# Crystals of space group Cm, calculated band gap, formation energy and mean nearest-neighbour distance

This table holds calculated band gap, formation energy and mean nearest-neighbour distance for 11 crystals of space group Cm. The method is LDA, and the program is SIESTA 5.4.2.

| crystal | band gap (eV) | formation energy (eV/atom) | mean nearest-neighbour distance (Å) |
|---|---|---|---|
| In4Ag6AuPd | 0.00 | -0.15 | 2.84 |
| Ga4Sb2AsP | 0.00 | -0.19 | 2.45 |
| CdCu2SnSe3S | 0.00 | -0.32 | 2.36 |
| Ga3AlAs4 | 0.68 | -0.36 | 2.44 |
| AlGa3P4 | 1.35 | -0.44 | 2.35 |
| ZnCd3S4 | 1.31 | -0.74 | 2.41 |
| Al2Ga2AsN3 | 0.00 | -0.85 | 1.98 |
| Ta2PdBr3N3 | 0.45 | -0.92 | 2.12 |
| Mg2ZnCdS4 | 2.22 | -1.16 | 2.38 |
| LiSiGeN3 | 3.84 | -1.20 | 1.79 |
| HfCu2SnO4 | 0.00 | -1.75 | 2.08 |

As mean nearest-neighbour distance rises, formation energy mostly rises too. Compare ZnCd3S4 with CdCu2SnSe3S. With 2.41 Å, ZnCd3S4 has the larger mean nearest-neighbour distance (against 2.36 Å), yet its formation energy of -0.74 eV/atom is lower than the -0.32 eV/atom of CdCu2SnSe3S.

A further exception is Mg2ZnCdS4 against AlGa3P4: its mean nearest-neighbour distance is larger (2.38 Å against 2.35 Å), but its formation energy is lower (-1.16 eV/atom against -0.44 eV/atom). The 4 entries that contain gallium average -0.46 eV/atom in formation energy, against -0.89 eV/atom for all other entries. Of all entries, In4Ag6AuPd has the highest formation energy (-0.15 eV/atom) and HfCu2SnO4 the lowest (-1.75 eV/atom).

Band gaps from LDA are usually smaller than measured ones.